## Point defects in crystals that contain aluminium compared by outward shift of the neighbours, maximum shift of a host atom, defect formation energy and density of states near the Fermi level

Calculated values of outward shift of the neighbours, maximum shift of a host atom, defect formation energy and density of states near the Fermi level for 9 point defects in crystals that contain aluminium are collected in the table. The calculations used PBEsol in VASP 6.6.1.

| crystal | crystal structure | defect | mean outward shift of neighbours (Å) | max. shift of a host atom (Å) | defect formation energy (eV) | DOS within 0.4 eV of the Fermi level (states/eV per atom) |
|---|---|---|---|---|---|---|
| Hf3Al2WC2 | P3m1 | Hf vacancy (site 2 of 3), cell of 31 atoms | 0.084 | 0.08 | 5.946 | 0.5 |
| Mg2AlB6 | P6/mmm | B vacancy (site 1 of 2), cell of 35 atoms | 0.113 | 0.11 | 2.604 | 0.2 |
| Zr2AlC | P6_3/mmc | Al-on-Zr antisite, cell of 32 atoms | 0.002 | 0.14 | 2.098 | 0.4 |
| TiAl4Ni | Amm2 | Al-on-Ni antisite, cell of 36 atoms | 0.046 | 0.16 | 0.791 | 0.4 |
| AlBSbAs | Pmm2 | Sb-on-As antisite, cell of 32 atoms | 0.153 | 0.17 | 0.551 | 0.1 |
| AlIn3Sb3As | R3m | As-on-Al antisite, cell of 32 atoms | 0.053 | 0.39 | 0.340 | 0.5 |
| AlGaPt10P2 | Pmmm | Al-on-Pt antisite (site 4 of 4), cell of 28 atoms | 0.163 | 0.22 | 0.070 | 0.3 |
| Zr3Ti2Al | R32 | Ti-on-Zr antisite, cell of 24 atoms | -0.043 | 0.07 | -0.063 | 1.2 |
| TiAl | WC type | Al-on-Ti antisite, cell of 36 atoms | 0.043 | 0.05 | -1.135 | 0.9 |

A tendency is clear: where the density of states near the Fermi level is higher, the outward shift of the neighbours is mostly smaller. The Hf vacancy in Hf3Al2WC2 runs against this: its density of states near the Fermi level is higher than that of the Al-on-Zr antisite in Zr2AlC (0.5 states/eV per atom against 0.4 states/eV per atom), yet its outward shift of the neighbours, 0.084 Å, is larger than the 0.002 Å of the Al-on-Zr antisite in Zr2AlC. The Ti-on-Zr antisite in Zr3Ti2Al shows the highest density of states near the Fermi level here (1.2 states/eV per atom), the Sb-on-As antisite in AlBSbAs the lowest (0.1 states/eV per atom). For the 3 crystals that contain titanium, the mean density of states near the Fermi level comes to 0.8 states/eV per atom. The other crystals give a mean of 0.3 states/eV per atom.